# Maximum atomic spin moment and gap between filled and empty levels of aluminium interstitials

The following table collects maximum atomic spin moment and gap between filled and empty levels for 7 aluminium interstitials. These are calculated values, obtained with PBEsol using VASP.

```
crystal     crystal structure                             defect  max. spin moment of an atom (μB)  gap between filled and empty levels (eV)
Al4AsP3                   R3m  Al interstitial, cell of 49 atoms                              0.06                                      0.00
AlF3                     R-3c  Al interstitial, cell of 33 atoms                              0.12                                      0.70
AlGa2N3                    Cm  Al interstitial, cell of 37 atoms                              0.21                                      0.07
GaAlN2                   P3m1  Al interstitial, cell of 37 atoms                              0.21                                      0.24
AlGaO3                    R-3  Al interstitial, cell of 41 atoms                              0.22                                      0.12
KAlSiO4                  P6_3  Al interstitial, cell of 43 atoms                              0.26                                      1.02
MnZnAl4Te8                 C2  Al interstitial, cell of 29 atoms                              3.98                                      0.00
```

Among the crystals in the table, the Al interstitial in MnZnAl4Te8 has the largest maximum atomic spin moment (3.98 μB), and the Al interstitial in Al4AsP3 has the smallest maximum atomic spin moment (0.06 μB). The maximum atomic spin moment and the gap between filled and empty levels seem to vary independently of each other in this table.